In the table I have put together the formation energy, volume per atom, density and effective electron mass of 17 crystals that contain aluminium. I calculated every value myself in ABINIT 10.8.3 at the PBE level.

| crystal | structure | formation energy (eV/atom) | volume per atom (Å³) | density (g/cm³) | electron mass (mₑ) |
|---|---|---|---|---|---|
| CsAlS2 | Fd-3m | -1.0933 | 33.3 | 2.79 | 0.3 |
| Cs2Al2S3O | R-3m | -1.4947 | 28.7 | 3.13 | 0.3 |
| Al3As2P | P3m1 | -0.5327 | 22.6 | 3.21 | 0.3 |
| GaAlP2 | P3m1 | -0.5265 | 20.9 | 3.15 | 0.4 |
| ScAlGaBP4 | Pm | -0.4199 | 19.2 | 2.99 | 0.5 |
| BaScAlB2O7 | R3 | -2.8943 | 16.5 | 2.88 | 0.6 |
| AlGaIn2N4 | Cm | -0.3435 | 13.5 | 5.87 | 0.1 |
| InAlN2 | P3m1 | -0.5302 | 13.3 | 5.31 | 0.1 |
| ScAl2InN4 | P3m1 | -0.9832 | 12.9 | 4.33 | 0.3 |
| YScAlGaN4 | P2/m | -0.9944 | 11.7 | 5.09 | 0.1 |
| GaAlN2 | P-4m2 | -0.9195 | 11.2 | 4.62 | 0.2 |
| Sc3AlO6 | R3 | -3.3347 | 11.0 | 3.89 | 2.5 |
| YAlGa2N4 | P2/m | -0.5652 | 10.9 | 5.91 | 0.2 |
| Al5GaN6 | P31m | -1.2540 | 10.8 | 3.69 | 0.3 |
| Li3Al2GaO6 | P31m | -2.2449 | 10.6 | 3.14 | 0.4 |
| AlGa2InO6 | R3 | -1.9713 | 10.4 | 6.04 | 0.2 |
| ScAlGa2O6 | R3 | -2.4791 | 10.1 | 5.05 | 0.4 |

In general I found that a larger effective electron mass goes together with a lower density, but not in every case. For Sc3AlO6 and CsAlS2, the relation is reversed. The effective electron mass of Sc3AlO6 is larger (2.5 mₑ against 0.3 mₑ), but its density is higher (3.89 g/cm³ against 2.79 g/cm³).

For the 4 crystals that contain indium, I got a mean density of 5.39 g/cm³, compared with 3.81 g/cm³ for all other crystals in the table. The density ranges from 2.79 g/cm³ for CsAlS2 to 6.04 g/cm³ for AlGa2InO6. Compared with measured values, volumes from PBE are usually slightly too large, and the densities slightly too low as a result.